**Computed elastic constant C11, mean nearest-neighbour distance and elastic constant C12 of crystals of space group P6_3/mmc**

All values in the table come from PET-OMAD-S calculations in UPET, and they cover the elastic constant C11, mean nearest-neighbour distance and elastic constant C12 of 18 crystals of space group P6_3/mmc.

```
crystal   C11 (GPa)  mean nearest-neighbour distance (Å)  C12 (GPa)
KSnP             46                                2.982      61.50
BaInAs           48                                3.035      53.30
Na3P             48                                2.871      20.39
NaLiS2           55                                2.425      24.43
Mg2Sn            56                                2.959      44.13
SrAl2Bi2         70                                2.826      24.70
BaNbS3           80                                2.658      32.71
GaInSe3          82                                2.586      68.67
BaTaS3           84                                2.656      32.30
LiZn3           104                                2.647      59.45
AlSn2N          110                                2.567      51.14
LiLaSi          110                                2.820      31.24
YAgO2           179                                2.093      56.59
Ti3Ga           203                                2.763     122.85
GaAgO2          233                                2.018      84.98
Pd2Si           243                                2.516     258.62
KNbO2           295                                2.257     105.12
Ta3SiC2         335                                2.268     144.88
```

Where the elastic constant C11 is higher, the mean nearest-neighbour distance tends to be smaller. Compare LiLaSi with NaLiS2. The elastic constant C11 of LiLaSi is higher (110 GPa against 55 GPa), and still its mean nearest-neighbour distance of 2.820 Å is larger than that of NaLiS2, which is 2.425 Å. Take NaLiS2 and Mg2Sn. Their elastic constant C11 is almost equal (55 GPa against 56 GPa), while their mean nearest-neighbour distance differs clearly (2.425 Å against 2.959 Å). Looking at mean nearest-neighbour distance, BaInAs comes out highest at 3.035 Å and GaAgO2 lowest at 2.018 Å.